**Table of minimum direct gap and ionisation energy for films with (11-20) faces**

For 7 films with (11-20) faces, minimum direct gap and ionisation energy were computed using PBEsol+D3 in SIESTA, and the results are collected below. The crystal structures were relaxed beforehand with PBE.

```
crystal           crystal structure    film  minimum direct gap (eV)  ionisation energy (eV)
AlGaO3(11-20)                   R3c   4.9 Å                     1.88                    6.80
MgCd4Se5(11-20)                 R3m   4.4 Å                     2.29                    5.89
Zn2CdO3(11-20)                 P3m1  10.1 Å                     0.86                    5.71
MgZnO2(11-20)                   R3m   8.2 Å                     1.92                    5.47
AlGa2AsP2(11-20)               P3m1   7.9 Å                     1.49                    5.29
InAlN2(11-20)                   R3m   5.0 Å                     0.56                    4.87
GaAlSb2(11-20)                  R3m  13.2 Å                     0.80                    4.57
```

Between InAlN2(11-20) (0.56 eV) and MgCd4Se5(11-20) (2.29 eV) lies the whole spread of minimum direct gap in this table. The ionisation energy mostly follows the minimum direct gap: the larger the one, the higher the other, with some exceptions. Compare MgCd4Se5(11-20) with AlGaO3(11-20). The minimum direct gap of MgCd4Se5(11-20) is 2.29 eV, that of AlGaO3(11-20) 1.88 eV, and yet the ionisation energy of MgCd4Se5(11-20) (5.89 eV) is lower than that of AlGaO3(11-20) (6.80 eV).